**Maximum zone-centre phonon frequency without LO shift and lattice parameter a of crystals of space group Pm-3m that contain boron**

Calculations with PBE in GPAW 26.7.0 gave maximum zone-centre phonon frequency without LO shift and lattice parameter a for 7 crystals of space group Pm-3m that contain boron, as tabulated below.

| crystal | max. phonon at Γ, no LO shift (cm⁻¹) | a (Å) |
|---|---|---|
| CeB6 | 1298.19 | 4.1175 |
| CaB6 | 1263.58 | 4.1485 |
| LaB6 | 1258.78 | 4.1524 |
| BaB6 | 1099.81 | 4.2718 |
| Sc3SnB | 480.80 | 4.6498 |
| Sc3PbB | 463.72 | 4.6786 |
| Sc3InB | 448.90 | 4.6822 |

Values of lattice parameter a range from 4.1175 Å for CeB6 to 4.6822 Å for Sc3InB. The ranking by maximum zone-centre phonon frequency without LO shift is the exact reverse of the ranking by lattice parameter a, without exception. The 3 crystals that contain scandium have a mean lattice parameter a of 4.6702 Å. The others average 4.1726 Å.